All values below come from PBE calculations in GPAW and give the minimum optical phonon frequency and bulk modulus of 19 crystals that contain mercury.

```
crystal            structure  min. optical phonon at Γ (cm⁻¹)  bulk modulus (GPa)
Hg3Te2S                I-4m2                               16                38.1
Hg2TeSe                 P3m1                               19                37.6
RbHgBr3     cubic perovskite                               12                23.6
Cd2HgTe2S               P3m1                               22                39.3
Cd2HgTe2Se              P3m1                               23                37.8
ZnHgSe2                  R3m                               33                48.5
Zn2HgTeSe2              P3m1                               27                46.6
HgCdTe2                 P3m1                               23                33.6
MgHg2Te3               I-4m2                               22                34.2
ZnHg2Te3                Imm2                               24                37.5
ZnHgTeSe                Pmm2                               32                43.5
ZnHgSe2               P6_3mc                               22                48.4
CdHgS2                 P-4m2                               36                52.5
Hg4TeSe2S               P3m1                               18                40.9
HgZnTe2                  R3m                               28                38.4
LiCuHgI4                P222                               32                13.2
Hg2SeS                P6_3mc                               19                46.3
Hg2SeS                  R-3m                             -111                62.0
CdHgTeS                 P3m1                               23                40.4
```

Sorted by minimum optical phonon frequency, the crystals show no clear pattern in bulk modulus.

A negative value in the table stands for an imaginary frequency. Any imaginary frequency shows that the structure is not stable in this form.